Bulk modulus, density of states near the Fermi level and minimum optical phonon frequency in a set of crystals of space group Pmmm

This table gathers calculated bulk modulus, density of states near the Fermi level and minimum optical phonon frequency for 6 crystals of space group Pmmm. The calculations were done in VASP 6.6.1 with PBE.

| crystal | bulk modulus (GPa) | DOS within 0.2 eV of the Fermi level (states/eV per atom) | min. optical phonon at Γ (cm⁻¹) |
|---|---|---|---|
| NbAlB4 | 240.87 | 0.22 | 174.62 |
| ZrAlB4 | 216.44 | 0.16 | 147.68 |
| FeNi2Pt | 200.80 | 1.07 | 113.79 |
| ZnNi2Re | 198.17 | 0.81 | 93.18 |
| Ni2AuIr | 194.67 | 1.48 | 79.37 |
| CaLiAlP2 | 40.18 | 0.51 | 95.29 |

The density of states near the Fermi level spans from 0.16 states/eV per atom for ZrAlB4 to 1.48 states/eV per atom for Ni2AuIr. As a rule of thumb for this table, the minimum optical phonon frequency is lower in crystals whose density of states near the Fermi level is higher. NbAlB4 and ZrAlB4 go against this. Although NbAlB4 has the higher density of states near the Fermi level of the two, 0.22 states/eV per atom against 0.16 states/eV per atom, its minimum optical phonon frequency is higher, 174.62 cm⁻¹ against 147.68 cm⁻¹. Among the crystals that contain nickel, 3 in all, the mean density of states near the Fermi level is 1.12 states/eV per atom, while the remaining crystals average 0.30 states/eV per atom.